We start from 7 films that contain oxygen. For each of them the table gives the mean nearest-neighbour distance and surface energy, calculated at the rigid-ion Morse level with LAMMPS.

| crystal | crystal structure | film | mean nearest-neighbour distance (Å) | surface energy (J/m²) |
|---|---|---|---|---|
| Cu2O(111) | Pn-3m | 10.0 Å | 1.8464 | 0.72 |
| CaO(001) | rock salt | 14.2 Å | 2.3873 | 0.81 |
| GeSnO4(010) | P2_12_12 | 5.1 Å | 1.8452 | 1.71 |
| ScAlO3(11-20) | R3c | 10.2 Å | 1.8321 | 2.13 |
| ZrGeO4(010) | Cmmm | 13.5 Å | 1.9184 | 2.14 |
| SnSiO4(110) | I4_1/amd | 7.0 Å | 1.6953 | 2.15 |
| MgZnO2(100) | Cmmm | 15.7 Å | 1.9252 | 2.90 |

No crystal in the table exceeds CaO(001) in mean nearest-neighbour distance (2.3873 Å), and none falls below SnSiO4(110) (1.6953 Å). For these crystals, the mean nearest-neighbour distance and the surface energy appear to vary independently of each other. Although Cu2O(111) and GeSnO4(010) agree closely in mean nearest-neighbour distance (1.8464 Å and 1.8452 Å), the surface energy of Cu2O(111) is 0.72 J/m² and that of GeSnO4(010) is 1.71 J/m².